Minimum direct gap, effective electron mass, mean nearest-neighbour distance and density across a set of crystals of three elements

The entries of the following table give the minimum direct gap, effective electron mass, mean nearest-neighbour distance and density of 7 crystals of three elements, as computed with PBE in CP2K.

<table>
<tr><th>crystal</th><th>structure</th><th>minimum direct gap (eV)</th><th>electron mass (mₑ)</th><th>mean nearest-neighbour distance (Å)</th><th>density (g/cm³)</th></tr>
<tr><td>AlBN2</td><td>P3m1</td><td>5.059</td><td>0.499</td><td>1.650</td><td>3.278</td></tr>
<tr><td>HfGeO4</td><td>F-43m</td><td>4.574</td><td>0.759</td><td>1.778</td><td>3.434</td></tr>
<tr><td>CsSrBr3</td><td>Pnma</td><td>4.388</td><td>0.354</td><td>3.196</td><td>3.558</td></tr>
<tr><td>BaSrF4</td><td>P4/mmm</td><td>6.588</td><td>0.525</td><td>2.612</td><td>4.389</td></tr>
<tr><td>LuTaO4</td><td>Pmn2_1</td><td>4.529</td><td>1.015</td><td>1.933</td><td>5.445</td></tr>
<tr><td>WMoO6</td><td>P4/n</td><td>0.485</td><td>0.243</td><td>1.815</td><td>5.583</td></tr>
<tr><td>Hf3Ge3N8</td><td>Pm</td><td>1.650</td><td>0.439</td><td>1.920</td><td>6.977</td></tr>
</table>

Among all entries, the highest density is found for Hf3Ge3N8 and the lowest density for AlBN2, with values of 6.977 g/cm³ and 3.278 g/cm³ respectively. On the whole, the density runs against the minimum direct gap, with crystals of larger minimum direct gap mostly showing a lower density. A counterexample is provided by BaSrF4, whose minimum direct gap of 6.588 eV is larger than the 4.574 eV of HfGeO4, while its density of 4.389 g/cm³ is higher than that of HfGeO4, which is 3.434 g/cm³. Although the minimum direct gap of HfGeO4 (4.574 eV) is close to that of LuTaO4 (4.529 eV), the density is 3.434 g/cm³ for the one and 5.445 g/cm³ for the other.